# A look at single layers through their mean nearest-neighbour distance and band gap

The table below lists the mean nearest-neighbour distance and band gap of 6 single layers, all calculated with PBEsol in GPAW.

| crystal | mean nearest-neighbour distance (Å) | band gap (eV) |
|---|---|---|
| Sn4TeSe2S5 | 2.62 | 0.00 |
| ZnAl2Te4 | 2.63 | 0.00 |
| Sb2TeSeS | 2.81 | 0.93 |
| Pd2PtSeS5 | 2.38 | 1.27 |
| Sn2SO | 2.26 | 1.44 |
| MgSnO2 | 2.05 | 2.45 |

If we separate the 3 crystals that contain tellurium from the rest, the mean band gap comes to 0.31 eV for that group and 1.72 eV for the others. On the whole, the mean nearest-neighbour distance and the band gap move in opposite directions: where the mean nearest-neighbour distance is larger, the band gap is usually smaller. One exception is Sb2TeSeS. Its mean nearest-neighbour distance of 2.81 Å is larger than the 2.62 Å of Sn4TeSe2S5, but its band gap, at 0.93 eV, is larger than that of Sn4TeSe2S5, at 0.00 eV.